**Maximum gap near the Fermi level and substitution energy of indium-doped crystals**

For 17 indium-doped crystals, we calculated the maximum gap near the Fermi level and substitution energy with PBE as implemented in VASP 6.6.1.

| crystal | crystal structure | defect | max. gap near the Fermi level (eV) | substitution energy (eV) |
|---|---|---|---|---|
| HgTe | P3_121 | In-doped, cell of 24 atoms | 0.37 | 0.095 |
| GaN | wurtzite | In-doped, cell of 36 atoms | 1.52 | 1.491 |
| Ga2CdO4 | spinel | In-doped, cell of 28 atoms | 1.39 | 0.751 |
| AlGa5N6 | Cm | In-doped, cell of 48 atoms | 1.87 | 1.593 |
| Al3GaSb4 | R3m | In-doped, cell of 32 atoms | 0.50 | 0.170 |
| CaMnF4 | I4/mcm | In-doped, cell of 24 atoms | 1.46 | 5.938 |
| Zn3CdSe4 | P-43m | In-doped, cell of 32 atoms | 0.77 | 1.016 |
| MgZnSe2 | P-4m2 | In-doped, cell of 32 atoms | 1.43 | 2.410 |
| SiSnC2 | P3m1 | In-doped, cell of 36 atoms | 1.02 | 1.069 |
| SiGe3O8 | P2/m | In-doped, cell of 48 atoms | 1.59 | 5.138 |
| AlGa3AsP3 | Amm2 | In-doped, cell of 32 atoms | 1.02 | 0.932 |
| SnO2 | Pbcn | In-doped, cell of 24 atoms | 1.01 | 2.158 |
| HfGeSn2N4 | Cm | In-doped, cell of 32 atoms | 1.39 | 1.418 |
| Y2Si2O7 | C2/m | In-doped, cell of 44 atoms | 4.13 | 5.607 |
| Si4Ge | Cm | In-doped, cell of 30 atoms | 0.46 | 1.243 |
| SrTiO3 | cubic perovskite | In-doped, cell of 40 atoms | 1.88 | 7.174 |
| GaAlAs2 | R3m | In-doped, cell of 28 atoms | 0.67 | 0.309 |

Of all crystals listed, In-doped Y2Si2O7 has the largest maximum gap near the Fermi level (4.13 eV), while In-doped HgTe has the smallest maximum gap near the Fermi level (0.37 eV). A higher substitution energy generally goes with a larger maximum gap near the Fermi level, although not in every case.

The tendency does not hold for In-doped Si4Ge and In-doped Ga2CdO4. Although In-doped Si4Ge has a higher substitution energy, 1.243 eV compared with 0.751 eV, its maximum gap near the Fermi level of 0.46 eV is smaller than the 1.39 eV of In-doped Ga2CdO4. The mean maximum gap near the Fermi level is 2.00 eV among the 5 crystals that contain oxygen and 1.04 eV among the others.

Each defect is neutral. The reported energies correspond to exchange of atoms with the pure elements.